## Exercise: substitution energy and distance to the site's neighbours for aluminium-doped crystals

This exercise uses 16 aluminium-doped crystals. Their substitution energy and distance to the site's neighbours come from calculations with PBE in CP2K.

```
crystal   crystal structure                                                                defect  substitution energy (eV)  mean distance to neighbours (Å)
TiSiC2                 P3m1                                            Al-doped, cell of 36 atoms                       1.4                           2.0055
Si5Ge                  P3m1                                            Al-doped, cell of 36 atoms                       0.7                           2.4308
SiO2               P4_2/mnm                                            Al-doped, cell of 48 atoms                       0.5                           1.8724
Si3GeO8                P2/m                                            Al-doped, cell of 48 atoms                       0.4                           1.8912
Ge2Sn                  P3m1                                            Al-doped, cell of 24 atoms                       0.3                           2.6552
Si3Ge5                 P3m1                                            Al-doped, cell of 32 atoms                       0.3                           2.4544
SiGe3                P6_3mc  Al-doped, −1.6% biaxial strain in the (0001) plane, cell of 32 atoms                       0.3                           2.4177
Si7Ge                    R3  Al-doped, −1.5% biaxial strain in the (0001) plane, cell of 32 atoms                       0.2                           2.4607
Ge                 P6_3/mmc                                            Al-doped, cell of 36 atoms                       0.2                           2.4860
Pb5Se3S2               C2/m                                            Al-doped, cell of 30 atoms                       0.2                           2.6676
GeSn            zinc blende                                            Al-doped, cell of 32 atoms                       0.0                           2.5349
SiGe4C5                  Cm                                            Al-doped, cell of 30 atoms                      −0.4                           2.0066
SnSe2              I4_1/amd                                            Al-doped, cell of 24 atoms                      −0.5                           2.6192
Ti2CuS4              spinel                                            Al-doped, cell of 28 atoms                      −0.8                           2.2707
Ge3N4                P6_3/m                                            Al-doped, cell of 28 atoms                      −1.6                           1.8629
RuO2               P4_2/mnm                                            Al-doped, cell of 24 atoms                      −4.2                           1.9247
```

Al-doped TiSiC2 has the highest substitution energy in the table, 1.4 eV. The lowest substitution energy belongs to Al-doped RuO2, with −4.2 eV. Compare the substitution energy with the distance to the site's neighbours. No clear pattern appears. The mean substitution energy is 0.4 eV for the 8 crystals that contain silicon. For the others it is −0.8 eV.

The defect energies are for neutral defects. Atoms that are added or removed are exchanged with the pure elements.